**Densities for a set of crystals of space group P-62m that contain gold**

The table below lists the densities of 14 crystals of space group P-62m that contain gold, calculated with PBEsol in VASP 6.6.1. The mean atomic mass is not a product of the calculations. It is fixed by the chemical formula.

```
crystal      density (g/cm³)  mean atomic mass (u)
Zr3Au4Pb2               13.6                   164
Zr3Cu3AuPb2             10.7                   120
Mn2NiAuSb2               9.5                   102
ZrHfAl2Au2              11.0                   120
CaAuGe                   8.4                   103
MgGaAu                   9.3                    97
Nb3Au2TeS6               7.4                    83
GaAu6Si2                14.6                   145
Au6Si2B                 14.3                   139
ScAuP                    9.0                    91
AlAu5                   16.9                   169
Au6Si2C                 14.2                   139
ScAuSi                   8.8                    90
Ga2InAu3C3              10.3                    98
```

On the whole, the mean atomic mass is higher where the density is higher, though the tendency is not strict. MgGaAu and CaAuGe run against this tendency. MgGaAu has the higher density of the two (9.3 g/cm³ against 8.4 g/cm³), yet its mean atomic mass is lower (97 u against 103 u). CaAuGe has heavier atoms than MgGaAu, yet it is less dense. The reason is the volume per atom, 20.3 Å³ for CaAuGe and 17.4 Å³ for MgGaAu, which outweighs the difference in mass. Another exception concerns Au6Si2B and Zr3Au4Pb2. Of the two, Au6Si2B has the higher density, 14.3 g/cm³ as opposed to 13.6 g/cm³. Its mean atomic mass, however, is lower than that of Zr3Au4Pb2, at 139 u against 164 u. That Zr3Au4Pb2 is less dense than Au6Si2B while having heavier atoms is due to the space they take up: 20.0 Å³ per atom, compared with 16.1 Å³ in Au6Si2B. AlAu5 shows the highest density, 16.9 g/cm³, whereas Nb3Au2TeS6 shows the lowest, 7.4 g/cm³.